We calculated the volume per atom, density and band gap for 8 crystals that contain iodine with PBE+D3(BJ) in VASP 6.6.1, and the results are listed below. The mean atomic mass in the table is not a result of the calculations. It follows directly from the chemical formula.

```
crystal    structure  volume per atom (Å³)  density (g/cm³)  band gap (eV)  mean atomic mass (u)
As2Te2ICl       P3m1                28.547             5.50          0.678                    95
SbI3Cl5F3         P1                29.948             3.40          1.292                    61
Sn3PbI8        P-3m1                40.596             5.38          1.776                   132
Ru2I3Br3        Amm2                28.592             5.97          0.000                   103
Mg4I7Br         P3m1                32.722             4.51          3.487                    89
NaI             Cmmm                32.743             3.80          2.476                    75
BiI3             P-3                45.250             5.41          2.391                   147
Ag5I2F3         Immm                19.189             7.36          0.000                    85
```

The density runs from 3.40 g/cm³ for SbI3Cl5F3 up to 7.36 g/cm³ for Ag5I2F3. The band gap and the density tend to move in opposite directions: where the band gap is larger, the density is mostly lower. Here is one case that does not fit: the band gap is 3.487 eV for Mg4I7Br and 1.292 eV for SbI3Cl5F3, while the density is 4.51 g/cm³ for Mg4I7Br and 3.40 g/cm³ for SbI3Cl5F3, so Mg4I7Br has the higher density of the two.